All entries in the table come from PBEsol calculations in GPAW and give the electron affinity and surface energy of 8 films that contain oxygen.

```
crystal        crystal structure    film  electron affinity (eV)  surface energy (J/m²)
Al2Si2O7(001)               C2/c  13.2 Å                    2.07                  1.512
TiO2(10-11)               P6_222   3.9 Å                    4.78                  0.537
NaNO2(100)                  Imm2   7.1 Å                    3.13                  0.182
Ge2N2O(010)                   Cc  10.8 Å                    4.73                  1.485
TaBO4(110)              I4_1/amd   8.8 Å                    4.67                  1.717
In2O3(0001)               P3_121   9.8 Å                    6.37                  1.397
NbNO(100)                 I4_1md   5.9 Å                    5.06                  0.875
KSbO2(001)                  C2/c  11.5 Å                    2.65                  0.342
```

The values of electron affinity scatter without a clear dependence on surface energy. The surface energy is highest for TaBO4(110), at 1.717 J/m², and lowest for NaNO2(100), at 0.182 J/m². The surface energy of Al2Si2O7(001) (1.512 J/m²) is close to that of Ge2N2O(010) (1.485 J/m²), yet their electron affinity values differ clearly (2.07 eV and 4.73 eV).